## Crystals that contain oxygen compared by maximum atomic spin moments

Here we turn to 9 crystals that contain oxygen. Their maximum atomic spin moments, as calculated with LDA in VASP, are listed in the table that follows. Before these calculations were made, the crystal structures had been relaxed with a different method, r2SCAN. The column for the mean atomic mass requires no calculation, as it is given by the formula of each crystal.

| crystal | structure | mean atomic mass (u) | max. spin moment of an atom (μB) |
|---|---|---|---|
| Ba2Fe2Se2Cl2O | I4/mmm | 70 | 3.42 |
| Zr2VWO8 | Cmmm | 45 | 2.13 |
| NbCrO4 | I-4m2 | 35 | 2.68 |
| ZrVO4 | Pc | 34 | 0.94 |
| Ti2CoNiO6 | R3 | 31 | 2.50 |
| Ca2Co2O5 | Pbam | 31 | 1.68 |
| ZrTiV2O8 | P1 | 31 | 0.98 |
| NaV2O4 | spinel | 27 | 1.07 |
| LiV2O4 | spinel | 25 | 0.85 |

Of the crystals in the table, Ba2Fe2Se2Cl2O has the largest maximum atomic spin moment, 3.42 μB, and LiV2O4 the smallest, 0.85 μB. We can see a general tendency here: where the maximum atomic spin moment is larger, the mean atomic mass is mostly higher as well. Ti2CoNiO6 is one case that doesn't fit. Its maximum atomic spin moment of 2.50 μB is larger than the 0.94 μB of ZrVO4. Its mean atomic mass of 31 u is lower than the 34 u of ZrVO4.